## Calculated mean nearest-neighbour distance and minimum direct gap of crystals that contain yttrium

The calculations covered 16 crystals that contain yttrium. They were done in SIESTA with vdW-DF-cx. The table records the mean nearest-neighbour distance and minimum direct gap for each.

\begin{tabular}{lrr}
\hline
crystal & mean nearest-neighbour distance (Å) & minimum direct gap (eV) \\
\hline
Y2O3 (Ia-3) & 2.2497 & 4.18 \\
YAlO3 (P3m1) & 1.9922 & 3.04 \\
LaYAl2S6 (R32) & 2.4656 & 1.30 \\
YBi2SbS6 (Cm) & 2.7073 & 1.09 \\
YScO3 (R32) & 2.1466 & 4.44 \\
LaYAl2O6 (R32) & 1.9938 & 4.48 \\
YClO (P4/nmm) & 2.4986 & 4.97 \\
Y2O3 (P-3m1) & 2.2675 & 4.57 \\
YSc6InN8 (Cmmm) & 2.2462 & 0.39 \\
YScIn2N4 (R3m) & 2.3237 & 1.28 \\
Y2O3 (C2/m) & 2.2311 & 4.22 \\
YAlO3 (R32) & 2.0177 & 4.14 \\
YInO3 (R32) & 2.1911 & 2.60 \\
Y3GaN4 (R-3m) & 2.3514 & 1.35 \\
Y2ScAlN4 (Cmmm) & 2.2410 & 0.37 \\
Y2O3 (P2\_1/m) & 2.2523 & 2.72 \\
\hline
\end{tabular}

In these crystals, the mean nearest-neighbour distance did not follow the minimum direct gap in any clear way. Not all of these crystals are known to be makeable. Some exist only as calculations.